We calculated the band gap and density of 9 crystals of three elements with r2SCAN. The calculations used VASP. The table gives the results. The mean atomic mass is not a calculated result. It follows from the formula.

| crystal | structure | mean atomic mass (u) | band gap (eV) | density (g/cm³) |
|---|---|---|---|---|
| Sc2Sn2O7 | C2/m | 39.9 | 3.489 | 4.579 |
| CaIn2O4 | spinel | 47.7 | 2.599 | 5.505 |
| ZrSeO | half-Heusler | 62.1 | 1.252 | 5.820 |
| GeSnSe2 | P4/mmm | 87.3 | 0.000 | 5.856 |
| ZnSnO2 | Pm | 54.0 | 0.536 | 5.938 |
| Zr2Ti3Nb | P-6m2 | 69.8 | 0.000 | 6.063 |
| TaFeO4 | Cmm2 | 50.1 | 1.055 | 7.450 |
| Gd2BiN | P4/nmm | 134.4 | 0.000 | 9.236 |
| RuPbO3 | cubic perovskite | 71.3 | 0.000 | 9.527 |

The 6 crystals that contain oxygen have a mean band gap of 1.488 eV. The others have a mean of 0.000 eV. Crystals with a higher mean atomic mass tend to have a smaller band gap. Compare ZrSeO with ZnSnO2. The mean atomic mass of ZrSeO is higher, at 62.1 u against 54.0 u. But its band gap is larger, at 1.252 eV against 0.536 eV.